# Crystals of three elements, with computed band gaps

For 11 crystals of three elements, the band gaps were calculated with PBE, using GPAW, and the results are collected in the following table. The geometries were taken from an earlier relaxation carried out with PBEsol. The mean atomic mass is included for reference. It is fixed by the formula and does not come from the calculations.

\begin{tabular}{lrr}
\hline
crystal & band gap (eV) & mean atomic mass (u) \\
\hline
Zn2Sn3O8 (C2/m) & 1.50 & 47.3 \\
Hf3Nb2Al3 (P6\_3/mcm) & 0.00 & 100.3 \\
TiTa3Co8 (P-4m2) & 0.00 & 88.5 \\
Zr2In3Au3 (Amm2) & 0.00 & 139.7 \\
NaBiSe2 (R3m) & 1.30 & 97.5 \\
MgZnO2 (C2) & 1.93 & 30.4 \\
LiCoO2 (P6\_3mc) & 1.13 & 24.5 \\
LaCo2P2 (I4/mmm) & 0.00 & 63.7 \\
Li7TaO6 (R3) & 4.50 & 23.3 \\
Al2InAs3 (P3m1) & 0.87 & 65.6 \\
TiVFe2 (P4/mmm) & 0.00 & 52.6 \\
\hline
\end{tabular}

If the crystals that contain oxygen are taken separately, 4 in number, their mean band gap is found to be 2.27 eV, compared with 0.31 eV for the remainder. On the whole, a larger band gap is accompanied by a lower mean atomic mass, though some exceptions occur. The trend does not hold for NaBiSe2 and TiVFe2: although NaBiSe2 has the larger band gap of the two (1.30 eV against 0.00 eV), its mean atomic mass of 97.5 u is higher than the 52.6 u of TiVFe2. The same is observed for Zn2Sn3O8 relative to LiCoO2: with 1.50 eV against 1.13 eV, the band gap of Zn2Sn3O8 is larger, and yet its mean atomic mass is higher, at 47.3 u compared with 24.5 u. The band gaps from PBE are, as a rule, smaller than measured band gaps.